**Table of effective electron mass, elastic constant C12 and elastic constant C11 for crystals of space group P3m1**

For 6 crystals of space group P3m1, the effective electron mass, elastic constant C12 and elastic constant C11 were calculated at the HSE06 level using the unnamed code. The results are collected in the following table.

<table>
<tr><th>crystal</th><th>electron mass (mₑ)</th><th>C12 (GPa)</th><th>C11 (GPa)</th></tr>
<tr><td>ZrCdN2</td><td>0.3</td><td>120.83</td><td>325</td></tr>
<tr><td>Rb2KTa3O9</td><td>0.5</td><td>98.71</td><td>260</td></tr>
<tr><td>Rb2KTa2NbO9</td><td>0.7</td><td>84.33</td><td>238</td></tr>
<tr><td>MgZrN2</td><td>0.8</td><td>132.96</td><td>351</td></tr>
<tr><td>Rb2KTaNb2O9</td><td>0.9</td><td>73.82</td><td>218</td></tr>
<tr><td>Rb2KNb3O9</td><td>1.1</td><td>64.71</td><td>201</td></tr>
</table>

The largest effective electron mass in the table belongs to Rb2KNb3O9, with 1.1 mₑ. The smallest belongs to ZrCdN2, with 0.3 mₑ. Crystals with a larger effective electron mass tend to have a lower elastic constant C11. An exception: MgZrN2 has a larger effective electron mass than Rb2KTa3O9 (0.8 mₑ and 0.5 mₑ), but the elastic constant C11 of MgZrN2, 351 GPa, is higher than that of Rb2KTa3O9, 260 GPa. The mean effective electron mass is 0.9 mₑ over the 3 crystals that contain niobium and 0.5 mₑ over the rest.